# Exercise on crystals of two elements: mean nearest-neighbour distance and density of states near the Fermi level

We start from 17 crystals of two elements. For each of them the table gives the mean nearest-neighbour distance and density of states near the Fermi level, calculated at the rev-vdW-DF2 level with VASP 6.6.1.

| crystal | structure | mean nearest-neighbour distance (Å) | DOS within 0.2 eV of the Fermi level (states/eV per atom) |
|---|---|---|---|
| TiH2 | fluorite | 1.9077 | 0.59 |
| ReTe2 | CdI2 type | 2.7116 | 0.67 |
| FeB | I4_1/amd | 1.9644 | 0.73 |
| TiSe2 | P6_3mc | 2.5541 | 0.35 |
| AlP | P-6m2 | 2.3011 | 0.15 |
| FeBr2 | rutile | 2.5762 | 1.23 |
| AlNi | CsCl type | 2.4918 | 0.41 |
| InAu2 | P6_3/mmc | 2.8109 | 0.28 |
| CuCl2 | Pnnm | 2.2669 | 0.40 |
| LaZn | CsCl type | 3.2305 | 1.05 |
| Mo2P3 | P-6m2 | 2.3292 | 0.24 |
| SCl6 | Im-3m | 2.2231 | 0.91 |
| Ga4O | P-43m | 2.0366 | 0.63 |
| CoTe2 | Pnnm | 2.5685 | 0.88 |
| Bi2Te | P4/nmm | 3.2197 | 0.63 |
| CoO2 | Fmmm | 1.7881 | 0.86 |
| InRh | CsCl type | 2.7847 | 0.58 |

We looked for a link between the density of states near the Fermi level and the mean nearest-neighbour distance in this table and found none that is clear. Although TiH2 and InRh agree closely in density of states near the Fermi level (0.59 states/eV per atom and 0.58 states/eV per atom), the mean nearest-neighbour distance of TiH2 is 1.9077 Å and that of InRh is 2.7847 Å. The density of states near the Fermi level is highest for FeBr2, at 1.23 states/eV per atom, and lowest for AlP, at 0.15 states/eV per atom.